Collected below are the band gap and birefringence of 10 crystals of space group P4_2/mnm, obtained from PBEsol calculations carried out with the unnamed code.

```
crystal  band gap (eV)  birefringence, extraordinary less ordinary index
TiO2               1.9                                            0.2525
ZrO2               3.6                                            0.1397
ZnF2               3.5                                            0.0342
MgF2               6.9                                            0.0133
ZnSe               1.4                                            0.0082
MgTe               2.3                                           -0.0022
MgSe               2.5                                           -0.0047
BeO                7.1                                           -0.0155
CaC2               1.7                                           -0.0708
MgC2               2.3                                           -0.1703
```

The band gap ranges from 1.4 eV for ZnSe to 7.1 eV for BeO. In this set, knowing the birefringence of a crystal says little about its band gap.

As a rule, PBEsol gives band gaps that are smaller than those found by measurement.